This table covers 12 crystals of three elements. For each crystal it gives mean nearest-neighbour distance and density. The values come from BLYP calculations run in the unnamed plane-wave code. The volumes here come from BLYP, which usually gives slightly larger values than measured. The densities are slightly too low as a consequence.

\begin{tabular}{lrrr}
\hline
crystal & structure & mean nearest-neighbour distance (Å) & density (g/cm³) \\
\hline
MgSiO3 & R-3 & 1.8369 & 3.6 \\
Zn3CdO4 & Pm & 2.0376 & 5.6 \\
ZrHf3O8 & P-42m & 2.0746 & 8.8 \\
Al2AsN & Cm & 2.0779 & 3.7 \\
LiTaO3 & cubic perovskite & 2.1575 & 6.2 \\
LaAgO2 & P6\_3/mmc & 2.1819 & 5.6 \\
KTaO3 & cubic perovskite & 2.1963 & 6.7 \\
BaZrN2 & P4/nmm & 2.2745 & 5.6 \\
Al3As2P & Imm2 & 2.4455 & 3.1 \\
Ga3As2P & Imm2 & 2.4667 & 4.5 \\
In3As2P & Imm2 & 2.6696 & 4.8 \\
Li9Bi2Sb & Immm & 2.8861 & 4.4 \\
\hline
\end{tabular}

The highest density in the table is that of ZrHf3O8, 8.8 g/cm³. The lowest is that of Al3As2P, 3.1 g/cm³. In this table, the density and the mean nearest-neighbour distance show no clear relation. Of the crystals in the table, 4 contain arsenic. Their mean density is 4.0 g/cm³. For the rest the mean is 5.8 g/cm³. Going down the group in the series Al3As2P 3.1 g/cm³, Ga3As2P 4.5 g/cm³, In3As2P 4.8 g/cm³, the density increases at every step.